The table lists density of states near the Fermi level, mean nearest-neighbour distance and maximum atomic spin moment for 9 films with (001) faces, calculated with PBEsol in SIESTA.

<table>
<tr><th>crystal</th><th>crystal structure</th><th>film</th><th>DOS within 0.2 eV of the Fermi level (states/eV per atom)</th><th>mean nearest-neighbour distance (Å)</th><th>max. spin moment of an atom (μB)</th></tr>
<tr><td>FeNiCuO3(001)</td><td>–</td><td>13 Å, Cu at the surface</td><td>0.6</td><td>2.02</td><td>3.765</td></tr>
<tr><td>Fe2NiO3(001)</td><td>–</td><td>13 Å, Fe at the surface</td><td>0.7</td><td>2.06</td><td>3.713</td></tr>
<tr><td>FeCoNiO3(001)</td><td>–</td><td>13 Å, Co at the surface</td><td>1.3</td><td>2.06</td><td>3.720</td></tr>
<tr><td>CrFeNiO3(001)</td><td>–</td><td>13 Å, Cr at the surface</td><td>0.8</td><td>2.08</td><td>3.570</td></tr>
<tr><td>Sr2CrO4(001)</td><td>I4/mmm</td><td>12.7 Å</td><td>0.4</td><td>2.09</td><td>1.753</td></tr>
<tr><td>Cr3SbP2(001)</td><td>–</td><td>9 Å, Sb at the surface</td><td>0.7</td><td>2.35</td><td>2.418</td></tr>
<tr><td>Co4Ni(001)</td><td>C2/m</td><td>10.5 Å</td><td>1.3</td><td>2.40</td><td>1.868</td></tr>
<tr><td>Ni(001)</td><td>fcc</td><td>12.1 Å</td><td>1.7</td><td>2.42</td><td>0.723</td></tr>
<tr><td>CoCu2(001)</td><td>I4/mmm</td><td>22.0 Å</td><td>0.8</td><td>2.45</td><td>1.595</td></tr>
</table>

As a rule, though not without exceptions, a crystal with a larger mean nearest-neighbour distance has a smaller maximum atomic spin moment. The comparison between Cr3SbP2(001) and Sr2CrO4(001) breaks the pattern. The mean nearest-neighbour distance is 2.35 Å for Cr3SbP2(001) and 2.09 Å for Sr2CrO4(001), but the maximum atomic spin moment of Cr3SbP2(001), 2.418 μB, is larger than the 1.753 μB found for Sr2CrO4(001). A similar mean nearest-neighbour distance does not ensure a similar maximum atomic spin moment: CrFeNiO3(001) and Sr2CrO4(001) have 2.08 Å and 2.09 Å, yet 3.570 μB and 1.753 μB. The maximum atomic spin moment spans 0.723 μB (Ni(001)) to 3.765 μB (FeNiCuO3(001)).